Each row is one of 10 films with (100) faces. The columns hold band gap, electron affinity and ionisation energy. The values come from LDA calculations run in PySCF. Geometries were taken from a PBEsol relaxation done beforehand.

<table>
<tr><th>crystal</th><th>crystal structure</th><th>film</th><th>band gap (eV)</th><th>electron affinity (eV)</th><th>ionisation energy (eV)</th></tr>
<tr><td>CdHgS2(100)</td><td>Pmn2_1</td><td>8.3 Å</td><td>1.31</td><td>4.69</td><td>6.0</td></tr>
<tr><td>In4AsPN2(100)</td><td>–</td><td>8 Å, As at the surface</td><td>0.87</td><td>4.56</td><td>5.4</td></tr>
<tr><td>In2SeS(100)</td><td>Pmn2_1</td><td>4.0 Å</td><td>1.13</td><td>4.55</td><td>5.7</td></tr>
<tr><td>Si4C(100)</td><td>I-4m2</td><td>3.5 Å</td><td>0.21</td><td>4.54</td><td>4.8</td></tr>
<tr><td>Al2InAsP2(100)</td><td>Imm2</td><td>8.0 Å</td><td>1.27</td><td>4.45</td><td>5.7</td></tr>
<tr><td>Al2InAs2P(100)</td><td>I-4m2</td><td>8.1 Å</td><td>0.96</td><td>4.32</td><td>5.3</td></tr>
<tr><td>GePbSeS(100)</td><td>Pmn2_1</td><td>10.2 Å</td><td>0.49</td><td>4.32</td><td>4.8</td></tr>
<tr><td>PbTe(100)</td><td>NiAs type</td><td>8.9 Å</td><td>0.51</td><td>4.25</td><td>4.8</td></tr>
<tr><td>Pb2SeS(100)</td><td>Pmn2_1</td><td>6.4 Å</td><td>0.50</td><td>4.23</td><td>4.7</td></tr>
<tr><td>Al5As4P(100)</td><td>Imm2</td><td>4.0 Å</td><td>2.01</td><td>4.02</td><td>6.0</td></tr>
</table>

Where the band gap is larger, the ionisation energy is usually higher too. Pb2SeS(100) and Si4C(100) are one exception to this. The band gap of Pb2SeS(100) is larger (0.50 eV against 0.21 eV). Its ionisation energy is lower (4.7 eV against 4.8 eV). The 3 crystals that contain lead have a mean ionisation energy of 4.8 eV. The others have a mean of 5.6 eV.